**Calculated volume per atom and density of states near the Fermi level for crystals that contain copper**

The volume per atom and density of states near the Fermi level in this table come from r2SCAN+rVV10 calculations in VASP and cover 9 crystals that contain copper. The mean atomic mass needs no calculation and follows directly from each formula.

```
crystal               volume per atom (Å³)  mean atomic mass (u)  DOS within 0.2 eV of the Fermi level (states/eV per atom)
Ti3Cu (Cu3Au type)                   15.41                 51.79                                                       1.60
Cu2O (antifluorite)                  10.92                 47.70                                                       1.33
CuO (Cmce)                            9.92                 39.77                                                       0.64
CuPd2Sn (Heusler)                    15.28                 98.77                                                       0.36
ScCu2 (I4/mmm)                       14.74                 57.35                                                       0.35
Cu3Pd (Cu3Au type)                   12.31                 74.26                                                       0.35
Cu2NF (P-4m2)                        11.45                 40.02                                                       0.31
CdCu (CsCl type)                     15.54                 87.98                                                       0.25
ZnCuN (half-Heusler)                 10.81                 47.64                                                       0.12
```

- Of all entries, CdCu has the largest volume per atom, at 15.54 Å³, and CuO has the smallest, at 9.92 Å³.
- I see a general tendency for a higher mean atomic mass to go with a larger volume per atom.
- One exception is Cu3Pd: its mean atomic mass is higher than that of Ti3Cu (74.26 u against 51.79 u), yet its volume per atom is smaller (12.31 Å³ against 15.41 Å³).